Here we look at 10 crystals of space group P2/m that contain antimony. Their formation energy and density, as listed below, are results of calculations with PBEsol, performed in VASP 6.6.1.

\begin{tabular}{lrr}
\hline
crystal & formation energy (eV/atom) & density (g/cm³) \\
\hline
NaLaMg4Sb4 & -0.6135 & 4.3 \\
NiSbS4 & -0.2015 & 4.6 \\
TaSbS5 & -0.2161 & 4.8 \\
Li2YSbTe2Se2 & -0.9797 & 5.3 \\
Y2Sc2AlInSb6 & -0.5781 & 6.0 \\
NiSbSe4 & -0.2012 & 6.6 \\
NiSbTe4 & -0.1119 & 7.4 \\
SrHfZn2Cd2Sb4 & -0.2083 & 7.5 \\
CrMoSb4 & 0.1339 & 7.8 \\
BiSb & 0.0104 & 8.5 \\
\hline
\end{tabular}

The formation energy ranges from -0.9797 eV/atom for Li2YSbTe2Se2 to 0.1339 eV/atom for CrMoSb4. In most cases, a crystal whose density is higher also has a formation energy that is higher. The trend does not hold for Y2Sc2AlInSb6 and NiSbS4. Although the density of Y2Sc2AlInSb6 is higher (6.0 g/cm³ compared with 4.6 g/cm³), its formation energy of -0.5781 eV/atom is lower than the -0.2015 eV/atom of NiSbS4. The same kind of deviation appears for SrHfZn2Cd2Sb4 and NiSbSe4. The density is higher for SrHfZn2Cd2Sb4 (7.5 g/cm³) than for NiSbSe4 (6.6 g/cm³), and yet SrHfZn2Cd2Sb4 has the lower formation energy, -0.2083 eV/atom compared with -0.2012 eV/atom. These results do not settle whether each crystal can be made in practice. Some of the crystals considered here exist only on paper.